**Computed density of states near the Fermi level and surface energy of selected films that contain palladium**

This entry collects calculated values of the density of states near the Fermi level and surface energy for 12 films that contain palladium. All calculations were carried out in SIESTA at the PBE level.

```
crystal          crystal structure    film  DOS within 0.2 eV of the Fermi level (states/eV per atom)  surface energy (J/m²)
PdRuSi4(11-20)                R-3m   8.1 Å                                                       0.42                   1.19
TaPd3(100)                  I4/mmm   3.9 Å                                                       1.17                   2.07
GaPd2(010)                    Pnma   8.2 Å                                                       0.45                   1.40
PdSe2(100)                    Pa-3   6.2 Å                                                       0.28                   0.23
SrZnPdSi2(100)               I-4m2   4.3 Å                                                       0.42                   1.11
NiPdSiGe(100)               Pmn2_1   8.4 Å                                                       0.44                   1.42
InPd2Sb(100)                  Pmma  10.5 Å                                                       0.33                   0.55
PdPt3Bi8(0001)                 R-3  11.7 Å                                                       0.53                   0.85
Cu2AuPdSn2(100)               I4mm   8.0 Å                                                       0.36                   1.02
NiPdBi2(10-10)               P-3m1  11.0 Å                                                       0.71                   0.74
Fe2CoPd(110)                P4/mmm   5.8 Å                                                       0.72                   2.21
PdPt(100)                     C2/m  18.2 Å                                                       2.10                   1.65
```

The highest surface energy in the table belongs to Fe2CoPd(110) (2.21 J/m²), the lowest to PdSe2(100) (0.23 J/m²). In general, a higher surface energy goes together with a higher density of states near the Fermi level in this set, although the relation is not strict. An exception is PdRuSi4(11-20) compared with NiPdBi2(10-10): its surface energy is higher, 1.19 J/m² against 0.74 J/m², yet its density of states near the Fermi level, 0.42 states/eV per atom, is lower than the 0.71 states/eV per atom of NiPdBi2(10-10).